**Crystals that contain zirconium: mean nearest-neighbour distance, elastic constant C33 and Debye temperature**

The table below lists 11 crystals that contain zirconium. For each crystal it gives the mean nearest-neighbour distance, elastic constant C33 and Debye temperature. All values were calculated with SevenNet-0 in SevenNet 0.13.0.

| crystal | mean nearest-neighbour distance (Å) | C33 (GPa) | elastic Debye temperature (K) |
|---|---|---|---|
| Zr6Ga2Ag (P-62m) | 2.912 | 104.18 | 155.48 |
| ZrHfNbN3 (P3m1) | 2.236 | 354.38 | 439.17 |
| Zr2Hf2C (P4/mmm) | 2.476 | 226.24 | 250.24 |
| Zr4Hf2B5C (P3m1) | 2.407 | 240.31 | 466.75 |
| Ba2Zr3PbO9 (P4/mmm) | 2.289 | 283.35 | 465.18 |
| ZrO2 (P4_2/nmc) | 2.094 | 209.37 | 384.88 |
| ZrTiCrN3 (I4mm) | 2.092 | 286.64 | 573.42 |
| Zr2CN (P4/mmm) | 2.334 | 485.81 | 608.79 |
| Sr2ZrPbO6 (P4mm) | 2.209 | 123.41 | 324.56 |
| ZrTi2NbN4 (P4/mmm) | 2.168 | 559.88 | 636.13 |
| ZrTaC (R3m) | 2.229 | 280.88 | 305.50 |

Let us start with the elastic constant C33. ZrTi2NbN4 has the highest elastic constant C33 in the table, at 559.88 GPa. Zr6Ga2Ag has the lowest, at 104.18 GPa. The elastic constant C33 and the Debye temperature tend to move together. Where the elastic constant C33 is higher, the Debye temperature is usually higher too. A few crystals may not follow this. Take ZrHfNbN3 and Zr4Hf2B5C as a counterexample. Their elastic constant C33 values are 354.38 GPa and 240.31 GPa. Their Debye temperature values are 439.17 K and 466.75 K. So ZrHfNbN3 has the higher elastic constant C33, but its Debye temperature is lower. Zr2Hf2C and Sr2ZrPbO6 give a further exception. Look first at the elastic constant C33. Zr2Hf2C has 226.24 GPa, and Sr2ZrPbO6 has 123.41 GPa. Now look at the Debye temperature. Zr2Hf2C has 250.24 K, and Sr2ZrPbO6 has 324.56 K. So the Debye temperature of Zr2Hf2C is lower, even though its elastic constant C33 is higher. Some crystals contain nitrogen. There are 4 of them. On average, their elastic constant C33 is 421.68 GPa. For the others, the average is 209.68 GPa.